**Calculated mean nearest-neighbour distance, formation energy and density for crystals that contain tungsten**

Recorded below are the mean nearest-neighbour distance, formation energy and density of 12 crystals that contain tungsten. Every value was calculated with revPBE using GPAW 26.7.0.

```
crystal,structure,mean nearest-neighbour distance (Å),formation energy (eV/atom),density (g/cm³)
WO3,P-42_1m,1.7959,-2.02,6.61
TiWC,P3m1,2.1295,-0.49,10.57
Ta2VWC2,P3m1,2.1412,-0.47,13.15
HfWC,P3m1,2.1993,-0.43,14.45
WSiC,I4mm,2.2418,0.47,9.95
W2SiB,P-6m2,2.3550,-0.04,12.68
TaW3,Pm-3n,2.6511,0.11,17.81
HfWSi,I4mm,2.7187,-0.20,12.60
W2Mo,I4/mmm,2.7569,0.00,15.91
AgW3,Fm-3m,2.7840,0.69,16.48
NbW2,P-3m1,2.7885,-0.06,15.20
TaW3,Fm-3m,2.7887,-0.08,18.21
```

Sorting the table by mean nearest-neighbour distance shows the density increasing for the most part. HfWSi and HfWC do not fit the pattern. With 2.7187 Å, HfWSi has a larger mean nearest-neighbour distance than HfWC with 2.1993 Å, yet the density of HfWSi (12.60 g/cm³) is lower than that of HfWC (14.45 g/cm³).